Calculated values of effective electron mass, band gap and volume per atom are given for 9 crystals of space group Pm. The calculations used LDA in CP2K.

```
crystal,electron mass (mₑ),band gap (eV),volume per atom (Å³)
ZnCd2HgTe4,0.04,0.38,32.0
Zn3CdTe2Se2,0.07,0.57,25.8
MgZnCd2Te4,0.09,1.04,31.8
Mg3CdTe4,0.13,1.73,33.2
GaIn2BN4,0.16,0.81,11.5
Ga4Te2SeS,0.28,0.41,25.8
SiGe4SnN8,0.31,2.52,12.2
Si2Ge3SnN8,0.35,2.74,11.9
Sc2GaBN4,0.76,1.75,10.1
```

On the whole, the effective electron mass rises with the band gap. MgZnCd2Te4 and Ga4Te2SeS run against this: MgZnCd2Te4 has the larger band gap (1.04 eV against 0.41 eV), yet its effective electron mass is smaller, 0.09 mₑ against 0.28 mₑ. Averaged over the 5 crystals that contain tellurium, the band gap is 0.83 eV. The remaining crystals average 1.96 eV. The band gap of Si2Ge3SnN8 is the largest in the table, at 2.74 eV, and that of ZnCd2HgTe4 the smallest, at 0.38 eV. Compare Mg3CdTe4 and Sc2GaBN4: close in band gap (1.73 eV, 1.75 eV), they are well apart in effective electron mass (0.13 mₑ, 0.76 mₑ).

With LDA, calculated band gaps are generally underestimated relative to measurement. With LDA, volumes typically fall short of measured values by a small margin, and densities are correspondingly slightly high.